# Comparing density of states near the Fermi level and maximum shift of a host atom across fluorine interstitials

The table lists the density of states near the Fermi level and maximum shift of a host atom of 7 fluorine interstitials. All values were calculated with PBE in GPAW.

| crystal | crystal structure | defect | DOS within 0.4 eV of the Fermi level (states/eV per atom) | max. shift of a host atom (Å) |
|---|---|---|---|---|
| Ge7Pb | P3m1 | F interstitial, cell of 33 atoms | 0.16 | 0.97 |
| MoB4 | Immm | F interstitial, cell of 26 atoms | 0.16 | 0.80 |
| WSi2 | I4/mmm | F interstitial, cell of 28 atoms | 0.19 | 0.37 |
| MoSiC2 | P-4m2 | F interstitial, +1% biaxial strain in the (001) plane, cell of 33 atoms | 0.64 | 0.19 |
| TaC | zinc blende | F interstitial, cell of 33 atoms | 0.37 | 0.08 |
| Ge3Sn | P6_3mc | F interstitial, cell of 33 atoms | 0.13 | 0.08 |
| Ge2Sn | P3m1 | F interstitial, cell of 25 atoms | 0.15 | 0.04 |

In the table, the density of states near the Fermi level ranges from 0.13 states/eV per atom for the F interstitial in Ge3Sn to 0.64 states/eV per atom for the F interstitial in MoSiC2. So the F interstitial in MoSiC2 has the highest density of states near the Fermi level and the F interstitial in Ge3Sn the lowest density of states near the Fermi level. We see no clear link between the maximum shift of a host atom and the density of states near the Fermi level here.